Calculated with SevenNet-0 in SevenNet, the shear modulus and transverse speed of sound of 14 crystals that contain gallium are set out below. Unlike the other values, the mean atomic mass is fixed by the formula and was not calculated.

\begin{tabular}{lrrr}
\hline
crystal & mean atomic mass (u) & shear modulus (GPa) & transverse speed of sound (km/s) \\
\hline
Zr6Ga2Pt (P-62m) & 98 & 8.0 & 1.0 \\
AlGa3Te2Se2S2 (P1) & 71 & 12.3 & 1.7 \\
Al3GaTe2Se2S2 (P1) & 63 & 13.3 & 1.9 \\
AlGa2Ag3Se6 (C2) & 80 & 13.4 & 1.6 \\
AlGa2InSb4 (Pmm2) & 96 & 14.6 & 1.7 \\
AlGaIn2S6 (Cm) & 52 & 20.6 & 2.3 \\
Li2Ga2S3O (Pc) & 33 & 21.3 & 2.6 \\
Ga6SbAsP4 (Cm) & 62 & 27.8 & 2.5 \\
Li2Ga2SO3 (Pc) & 29 & 30.1 & 2.9 \\
AlGaW2S8 (Cm) & 60 & 30.2 & 2.5 \\
GaFeCo2 (Cmmm) & 61 & 42.1 & 2.2 \\
Ti4Ga2FeCo5 (Amm2) & 57 & 43.5 & 2.4 \\
YGaIn2O6 (R3) & 48 & 53.8 & 2.9 \\
Mg2AlGaIn2O8 (Pm) & 36 & 55.2 & 3.3 \\
\hline
\end{tabular}

There is a general tendency for a higher transverse speed of sound to be accompanied by a higher shear modulus. Compare Li2Ga2S3O with GaFeCo2: the transverse speed of sound is 2.6 km/s for Li2Ga2S3O and 2.2 km/s for GaFeCo2, so higher for Li2Ga2S3O, whereas the shear modulus of Li2Ga2S3O, 21.3 GPa, is lower than that of GaFeCo2, 42.1 GPa. Li2Ga2SO3 and Ti4Ga2FeCo5 likewise break the trend. The transverse speed of sound of Li2Ga2SO3 is higher, at 2.9 km/s compared with 2.4 km/s, whereas its shear modulus is lower: 30.1 GPa against 43.5 GPa for Ti4Ga2FeCo5.